Exercise on crystals of 5 elements: minimum direct gaps

Using VASP at the PBE+D3(BJ) level, we computed the minimum direct gaps of 11 crystals of 5 elements. The table collects these results. Mind that the mean atomic mass was not calculated in the same sense as the other columns: it is fixed by the chemical formula.

| crystal | structure | mean atomic mass (u) | minimum direct gap (eV) |
|---|---|---|---|
| AlGaIn2Te2Se2 | Pm | 92 | 0.247 |
| Bi2Sb2Te4SeS | Cm | 128 | 0.299 |
| InBi2SbTe3Se3 | Cm | 127 | 0.356 |
| GaSb3Te2Se3S | Cm | 96 | 0.465 |
| Bi2Sb2Te2SeS3 | Cm | 109 | 0.537 |
| WMo3Te2Se3S3 | Pm | 88 | 0.786 |
| ZrHf2TiBr4N4 | Fmm2 | 73 | 1.390 |
| AlGaIn4Se3S3 | Cm | 74 | 1.419 |
| Ta2BiPS4O4 | Cm | 66 | 2.293 |
| HgH4C4N2Cl2 | C2/m | 27 | 2.417 |
| KYScTaO6 | P4mm | 45 | 2.504 |

Of the crystals in the table, KYScTaO6 has the largest minimum direct gap, 2.504 eV, and AlGaIn2Te2Se2 has the smallest, 0.247 eV. In most cases, the crystal with the higher mean atomic mass has the smaller minimum direct gap. Compare InBi2SbTe3Se3 with AlGaIn2Te2Se2. Although InBi2SbTe3Se3 has the higher mean atomic mass of the two (127 u against 92 u), its minimum direct gap of 0.356 eV is larger than the 0.247 eV of AlGaIn2Te2Se2. If we take only the 7 crystals that contain selenium, we find a mean minimum direct gap of 0.587 eV, compared with 2.151 eV for all others.